What follows is a table of density of states near the Fermi level, density and mean nearest-neighbour distance for 16 crystals of three elements, computed with GPAW 26.7.0 at the PBEsol level. Unlike the other columns, the mean atomic mass is not calculated in these runs. It is derived from the formula alone.

```
crystal              mean atomic mass (u)  DOS within 0.2 eV of the Fermi level (states/eV per atom)  density (g/cm³)  mean nearest-neighbour distance (Å)
Mn2NiO3 (P-3m1)                     36.09                                                        1.0              6.1                                 2.13
Zn2SnO3 (I-4m2)                     49.58                                                        0.1              6.0                                 2.03
V6GaSi (Pm-3)                       50.43                                                        1.6              6.4                                 2.36
TiNbC (R3m)                         50.93                                                        0.7              6.3                                 2.12
YMo4N5 (P4/mmm)                     54.27                                                        0.7              5.2                                 1.93
CoNi2Cu (P2/m)                      59.97                                                        1.3              9.3                                 2.45
Cr3Mo3Si2 (R32)                     62.50                                                        0.6              8.1                                 2.40
Zr3HfN4 (P-6m2)                     63.52                                                        0.3              9.1                                 2.27
NbGaNi2 (Heusler)                   70.00                                                        0.6              9.0                                 2.56
Zr2SiGe3 (C2)                       71.40                                                        0.3              6.9                                 2.70
Li2AgSn2 (I4_1/amd)                 71.83                                                        0.2              5.8                                 2.74
Cs2WCl6 (Fm-3m)                     73.60                                                        1.3              4.3                                 2.63
TaSO (Pmn2_1)                       76.34                                                        0.5              8.3                                 2.11
VRh2Sn (Heusler)                    93.87                                                        1.5             10.3                                 2.70
Zn3PbTe4 (Pm-3m)                   114.22                                                        0.3              7.4                                 2.94
GeSnPb3 (Cm)                       162.59                                                        0.2              7.6                                 2.75
```

The mean nearest-neighbour distances and mean atomic masses in the table broadly rise together, so that a crystal with a larger mean nearest-neighbour distance usually also has a higher mean atomic mass. Set against TaSO, CoNi2Cu breaks the pattern: with 2.45 Å its mean nearest-neighbour distance is larger than the 2.11 Å of TaSO, but with 59.97 u its mean atomic mass is lower than the 76.34 u of TaSO. Although the mean nearest-neighbour distance of Li2AgSn2 is close to that of GeSnPb3, at 2.74 Å compared with 2.75 Å, the two crystals have clearly different mean atomic masses, 71.83 u for Li2AgSn2 and 162.59 u for GeSnPb3. The mean nearest-neighbour distance is largest for Zn3PbTe4, with 2.94 Å, and smallest for YMo4N5, with 1.93 Å.